Here we collect the net spin moments per atom of 10 crystals that contain vanadium. The values come from calculations with PBEsol, run in CP2K. The geometries come from an earlier relaxation with PBE+D3(BJ). The mean atomic mass is not a calculated result. It follows from the formula.

| crystal | net moment per atom (μB) | mean atomic mass (u) |
|---|---|---|
| NbVW2S8 (P3m1) | 0.06 | 64 |
| VSn3S8 (Pmm2) | 0.07 | 55 |
| VSbI4Cl4 (Pmmm) | 0.08 | 82 |
| TaV2MoS8 (P-6m2) | 0.14 | 53 |
| TaVSe4 (P-6m2) | 0.14 | 91 |
| HfVS4 (P2/m) | 0.17 | 60 |
| Hf2V2SeS7 (P3m1) | 0.17 | 64 |
| VSbS4 (P3m1) | 0.18 | 50 |
| HfVSe4 (P2/m) | 0.19 | 91 |
| VSeS (P6_3mc) | 0.26 | 54 |

There is no clear trend between the net spin moment per atom and the mean atomic mass among these crystals. Among these crystals, 4 contain selenium. Their mean net spin moment per atom is 0.19 μB. For the rest it is 0.12 μB. VSeS has the largest net spin moment per atom in the table, 0.26 μB. NbVW2S8 has the smallest, 0.06 μB.